### Computed density and volume per atom for crystals that contain indium

The values in this table come from LDA calculations in CP2K 2026.2 and cover the density and volume per atom of 6 crystals that contain indium.

| crystal | structure | density (g/cm³) | volume per atom (Å³) |
|---|---|---|---|
| In2CuBiSe2 | I-4m2 | 6.63 | 27.573 |
| InMoO4 | Cmmm | 6.42 | 11.843 |
| GaIn3N4 | Cm | 6.87 | 14.198 |
| Ga2InAs3 | Pm | 5.53 | 23.974 |
| GaIn3As4 | P3m1 | 5.64 | 26.280 |
| ScAlGaInN4 | Pm | 5.16 | 12.574 |

Of all entries, GaIn3N4 reaches the highest density (6.87 g/cm³), while ScAlGaInN4 shows the lowest (5.16 g/cm³). Sorting by volume per atom leaves the density without a recognizable pattern. The density follows from the mean atomic mass over the volume per atom. For a mass in u and a volume in Å³, the factor 1.6605 converts the quotient to g/cm³.